For 11 crystals that contain cobalt, we calculated the volume per atom, elastic constant C12 and formation energy with SevenNet-l3i5, using SevenNet, and collect the results in the following table.

| crystal | structure | volume per atom (Å³) | C12 (GPa) | formation energy (eV/atom) |
|---|---|---|---|---|
| MnFeCo6 | P4/mmm | 10.73 | 154.8 | 0.01 |
| CoNi2Cu | F-43m | 11.00 | 188.1 | 0.14 |
| MnCoNi | I4mm | 11.02 | 153.7 | -0.01 |
| CoNi6Pd | R-3m | 11.50 | 155.5 | 0.11 |
| TiCo4Mo | P-6m2 | 12.22 | 151.1 | -0.22 |
| TaCo4Mo | F-43m | 12.39 | 176.9 | -0.19 |
| Co2NiRu2 | R3m | 12.45 | 139.8 | 0.13 |
| HfCo3 | Cu3Au type | 12.96 | 161.5 | -0.29 |
| CoPdGe | P-62m | 13.76 | 134.6 | -0.33 |
| TiCo2RuSi8 | P4/mmm | 14.36 | 92.0 | -0.39 |
| Ti3CoSi8 | Pm-3m | 16.44 | 97.0 | -0.15 |

In most cases, a higher elastic constant C12 goes together with a smaller volume per atom. TaCo4Mo is an exception to this trend: its elastic constant C12 is higher than that of MnFeCo6 (176.9 GPa against 154.8 GPa), yet its volume per atom is larger (12.39 Å³ against 10.73 Å³).